For 11 films with (010) faces, we calculated the mean nearest-neighbour distance and surface energy with MACE-MPA-0, using MACE 0.3.16. The results are collected in the table that follows.

| crystal | crystal structure | film | mean nearest-neighbour distance (Å) | surface energy (J/m²) |
|---|---|---|---|---|
| InBi(010) | Immm | 9.3 Å | 3.104 | 0.3 |
| TiSi2(010) | Immm | 5.1 Å | 2.525 | 1.8 |
| Al2Ga3AsP4(010) | Cm | 3.9 Å | 2.330 | 0.7 |
| CoNiSi2(010) | Pmn2_1 | 10.3 Å | 2.275 | 2.2 |
| ZnBi(010) | Pbca | 8.1 Å | 2.709 | 0.1 |
| Y2Sc3N5(010) | Immm | 4.7 Å | 2.150 | 0.9 |
| MgZn2CdO4(010) | Amm2 | 11.8 Å | 1.975 | 2.0 |
| WP2(010) | Cmc2_1 | 16.6 Å | 2.276 | 1.2 |
| Ba2SrSi6(010) | C2/m | 8.0 Å | 2.681 | 0.5 |
| FeNiB2(010) | Pmc2_1 | 11.8 Å | 1.926 | 2.3 |
| WSiGe(010) | Fmm2 | 7.0 Å | 2.580 | 1.5 |

Of all the crystals in the table, InBi(010) has the largest mean nearest-neighbour distance, at 3.104 Å, and FeNiB2(010) has the smallest, at 1.926 Å. On the whole, the mean nearest-neighbour distance and the surface energy move in opposite directions: where the mean nearest-neighbour distance is larger, the surface energy is usually lower.

One exception is TiSi2(010). Its mean nearest-neighbour distance of 2.525 Å is larger than the 2.150 Å of Y2Sc3N5(010), but its surface energy, at 1.8 J/m², is higher than that of Y2Sc3N5(010), at 0.9 J/m². CoNiSi2(010) and WP2(010) are a near match in mean nearest-neighbour distance (2.275 Å and 2.276 Å) but not in surface energy, which is 2.2 J/m² for CoNiSi2(010) and 1.2 J/m² for WP2(010).